# Calculated maximum atomic spin moment and bulk modulus for crystals that contain platinum

The maximum atomic spin moment and bulk modulus tabulated here were calculated for 15 crystals that contain platinum. The calculations used PBEsol and were run in the unnamed plane-wave code.

| crystal | structure | max. spin moment of an atom (μB) | bulk modulus (GPa) |
|---|---|---|---|
| Al2Ni3Pt3 | Fmmm | 0.3 | 225 |
| Ti2Co3Pt3 | R-3m | 1.1 | 237 |
| V2Zn5Pt | C222 | 1.2 | 129 |
| VPtSi | half-Heusler | 1.4 | 181 |
| CrPdPt3 | Cm | 1.7 | 197 |
| Co2Ni4Pt3 | C2/m | 1.9 | 247 |
| CoPt | P4/mmm | 1.9 | 252 |
| CoPt | R-3m | 1.9 | 256 |
| Fe5Ni4Pt | P4/mmm | 2.6 | 220 |
| Cr2Pd3Pt3 | Fmmm | 2.7 | 231 |
| FeNi6Pt | P4/mmm | 2.8 | 232 |
| Fe2Ni4Pt3 | C2/m | 2.9 | 234 |
| FeNi6Pt | Fm-3m | 3.0 | 232 |
| Mn4Co3Pt | P4/mmm | 3.3 | 211 |
| MnPtSb | half-Heusler | 3.8 | 130 |

Of the crystals listed, CoPt (R-3m) has the highest bulk modulus, at 256 GPa, and V2Zn5Pt the lowest bulk modulus, at 129 GPa. The bulk modulus and the maximum atomic spin moment do not appear to be related in any consistent way here.